For 10 crystals that contain nickel, the bulk modulus, mean nearest-neighbour distance and elastic constant C44 given below were obtained from PET-OMAD-S calculations performed in UPET 0.3.1.

| crystal | structure | bulk modulus (GPa) | mean nearest-neighbour distance (Å) | C44 (GPa) |
|---|---|---|---|---|
| SrNiCl6 | R-3m | 19 | 2.3145 | 23 |
| InNiSb | half-Heusler | 89 | 2.6848 | 22 |
| MgNiSb | half-Heusler | 88 | 2.6033 | 47 |
| NiCu3 | P-6m2 | 168 | 2.4883 | 49 |
| Ni3S4 | Fd-3m | 139 | 2.1746 | 43 |
| Ni3S2 | R32 | 143 | 2.2178 | 59 |
| NiAs2 | Pa-3 | 122 | 2.3739 | 45 |
| Al3NiIrRu | P4mm | 194 | 2.5300 | 115 |
| HfAlNi2 | Heusler | 159 | 2.6088 | 52 |
| ZrNi2Si2 | I4/mmm | 168 | 2.3751 | 90 |

The mean nearest-neighbour distance ranges from 2.1746 Å for Ni3S4 to 2.6848 Å for InNiSb. The table reveals no consistent connection between bulk modulus and mean nearest-neighbour distance.